**The density of states at the Fermi level and formation energy of crystals that contain tantalum compared**

Here we look at 14 crystals that contain tantalum. Their density of states at the Fermi level and formation energy, given in the table, come from calculations with PBE carried out in SIESTA.

| crystal | DOS at the Fermi level (states/eV per atom) | formation energy (eV/atom) |
|---|---|---|
| TaSiC2 (P6_3mc) | 0.36 | 0.0646 |
| TaW (Cmmm) | 0.77 | -0.0608 |
| TaZn2 (cubic Laves) | 0.37 | -0.1519 |
| TaWSi2Ge2 (Cm) | 0.26 | -0.1787 |
| TaVSi2Ge2 (Cm) | 0.35 | -0.2353 |
| TaMoSi2Ge2 (Cm) | 0.28 | -0.2600 |
| TaNbSi2Ge2 (Cm) | 0.30 | -0.2974 |
| Ta2WC3 (P-3m1) | 0.40 | -0.3892 |
| Mg2TaBiN4 (I-4m2) | 0.09 | -0.5258 |
| TaNbC (P3m1) | 0.25 | -0.6225 |
| Ta2CuHgO6 (R32) | 0.19 | -1.9226 |
| TiTaPb2O6 (Fm-3m) | 0.29 | -2.2868 |
| Ca2TiTaO6 (Fm-3m) | 0.21 | -3.0928 |
| Sr2TiTaO6 (Fm-3m) | 0.22 | -3.1957 |

There is a general tendency for the density of states at the Fermi level to be higher in crystals whose formation energy is higher, even if not every pair follows it. One exception is TaWSi2Ge2 compared with Ta2WC3. Its formation energy of -0.1787 eV/atom exceeds the -0.3892 eV/atom of Ta2WC3, while its density of states at the Fermi level of 0.26 states/eV per atom is lower than the 0.40 states/eV per atom of Ta2WC3.